Sheets that contain selenium compared by density of states near the Fermi level and work function

Take 9 sheets that contain selenium. Their density of states near the Fermi level and work function were worked out with optB88-vdW in VASP, and that is what the table shows. All crystal structures had been relaxed with PBE+D3(BJ) before these calculations were run.

```
crystal,form,DOS within 0.2 eV of the Fermi level (states/eV per atom),work function (eV)
ZrSnSe4,single layer,0.220,6.039
TiSnSe4,2 layers,0.227,5.941
VSnSe4,2 layers,0.491,5.660
TiSeS,3 layers,0.232,5.641
TaSnSe4,single layer,0.431,5.527
VSe2,single layer,0.605,5.233
HfTaSe4,single layer,0.375,5.001
TaSe2,4 layers,0.514,4.994
VPtTe2Se2,2 layers,0.521,4.843
```

Of all the crystals here, the density of states near the Fermi level is highest for VSe2 (0.605 states/eV per atom) and lowest for ZrSnSe4 (0.220 states/eV per atom). If you sort by work function, the densities of states near the Fermi level tend to drop as you go, so a larger work function mostly goes with a lower density of states near the Fermi level. Compare VSnSe4 with HfTaSe4. The work function is larger for VSnSe4 (5.660 eV against 5.001 eV), but the density of states near the Fermi level of VSnSe4 is higher (0.491 states/eV per atom against 0.375 states/eV per atom). With work functions of 5.660 eV and 5.641 eV, VSnSe4 and TiSeS are practically level, while their densities of states near the Fermi level, 0.491 states/eV per atom and 0.232 states/eV per atom, differ clearly.